### A table of computed density of states near the Fermi level, mean nearest-neighbour distance and Fermi velocity for crystals that contain copper

The table lists 11 crystals that contain copper with their density of states near the Fermi level, mean nearest-neighbour distance and Fermi velocity. We calculated these values with PW91, using SIESTA 5.4.2. We list the mean atomic mass for reference. It derives from the formula, not from the calculations.

| crystal | structure | DOS within 0.2 eV of the Fermi level (states/eV per atom) | mean nearest-neighbour distance (Å) | mean Fermi velocity (×10⁵ m/s) | mean atomic mass (u) |
|---|---|---|---|---|---|
| CuIr | P4/mmm | 1.559 | 2.669 | 3.4 | 127.88 |
| Ni2CuIr | Pmmm | 1.488 | 2.569 | 1.9 | 93.29 |
| TiCu | P4/mmm | 1.296 | 2.719 | 3.7 | 55.71 |
| Cu2PtW | P4/mmm | 1.169 | 2.663 | 2.8 | 126.50 |
| CuRu2 | CdI2 type | 1.168 | 2.626 | 3.9 | 88.56 |
| CoCu | WC type | 0.969 | 2.487 | 3.3 | 61.24 |
| Cu2AgIr | C2/m | 0.695 | 2.643 | 3.8 | 106.80 |
| GaNiCuPd | F-43m | 0.542 | 2.574 | 5.6 | 74.60 |
| AlNiCuPt | F-43m | 0.506 | 2.581 | 6.4 | 86.08 |
| TiAl2Cu | P4/mmm | 0.468 | 2.736 | 4.5 | 41.34 |
| Al2CuAg | Imm2 | 0.253 | 2.667 | 9.2 | 56.34 |

At 9.2 ×10⁵ m/s, Al2CuAg shows the highest Fermi velocity of the set. Ni2CuIr shows the lowest, with 1.9 ×10⁵ m/s. In most cases, the crystals with a higher Fermi velocity have a lower density of states near the Fermi level. CuIr and Cu2PtW run against this trend. CuIr has the higher Fermi velocity (3.4 ×10⁵ m/s against 2.8 ×10⁵ m/s). Yet its density of states near the Fermi level is higher (1.559 states/eV per atom against 1.169 states/eV per atom).